The density, elastic constant C44 and elastic constant C12 of 11 crystals that contain manganese were calculated with UPET 0.3.1 at the PET-OMat-S level and are collected in the table.

```
crystal     structure  density (g/cm³)  C44 (GPa)  C12 (GPa)
MnIr3N          Pm-3m             15.7      66.82      164.3
MnFePd6         Fm-3m             10.5      90.65      130.8
Mn2NiAuPb2        R3m             10.5      22.34       65.0
MnFeCo2Ni4      P-4m2              8.7     136.79      136.1
MnNi2Cu2       I4/mmm              8.5     109.48       48.5
Mn2CoSi         F-43m              7.3     149.65      159.4
ZrMnC           I-4m2              6.3      53.38       81.4
Ba2TiMnO6      P4/mmm              6.1     110.00       87.1
MnNiP2          P-3m1              5.8     118.39      170.3
MnHgS2          P-4m2              5.5      22.25       35.1
Li2MnCoP2       P-4m2              3.9      35.69       28.3
```

On the whole, the elastic constant C44 is higher where the elastic constant C12 is higher. Not every pair fits. MnIr3N has an elastic constant C12 of 164.3 GPa and Ba2TiMnO6 one of 87.1 GPa, yet the elastic constant C44 of MnIr3N (66.82 GPa) is lower than that of Ba2TiMnO6 (110.00 GPa). The highest elastic constant C44 belongs to Mn2CoSi (149.65 GPa), the lowest elastic constant C44 to MnHgS2 (22.25 GPa).